This table gives calculated values, not measured ones: the volume per atom and density of 14 crystals of two elements, obtained with SevenNet-0+D3(BJ) in SevenNet 0.13.0. We take the mean atomic mass from the formula, not from the calculations.

| crystal | volume per atom (Å³) | mean atomic mass (u) | density (g/cm³) |
|---|---|---|---|
| SiO2 (P3_221) | 12.6 | 20.03 | 2.634 |
| SiO2 (I-42d) | 14.8 | 20.03 | 2.248 |
| Si3N4 (P31c) | 10.5 | 20.04 | 3.173 |
| SiS2 (Ibam) | 23.7 | 30.74 | 2.155 |
| GeO2 (P6_222) | 16.5 | 34.88 | 3.502 |
| ZrO2 (P2_1/c) | 11.9 | 41.07 | 5.717 |
| SnO2 (P3_221) | 15.8 | 50.24 | 5.280 |
| GaS (P-6m2) | 21.4 | 50.89 | 3.953 |
| BeBr2 (Ibam) | 26.3 | 56.27 | 3.552 |
| BiF3 (P6_3/mmc) | 12.9 | 66.49 | 8.559 |
| Sb2S3 (Pnma) | 22.7 | 67.94 | 4.961 |
| Ba2S3 (I4_1md) | 28.5 | 74.17 | 4.326 |
| Bi2O3 (Pccn) | 17.2 | 93.19 | 8.987 |
| GaSb (zinc blende) | 28.8 | 95.74 | 5.526 |

Bi2O3 has the highest density in the table, at 8.987 g/cm³, and SiS2 the lowest, at 2.155 g/cm³. In general, the mean atomic mass rises with the density, although not in every case. Counter to this tendency, the mean atomic mass of ZrO2 (41.07 u) is lower than that of Ba2S3 (74.17 u), even though the density of ZrO2 is higher (5.717 g/cm³ vs 4.326 g/cm³). The heavier atoms of Ba2S3 would on their own raise the density, but the volume per atom of Ba2S3, 28.5 Å³, exceeds that of ZrO2, 11.9 Å³, by enough to make Ba2S3 the less dense crystal. Averaged over the 4 crystals that contain silicon, the density is 2.553 g/cm³, compared with 5.436 g/cm³ for the rest.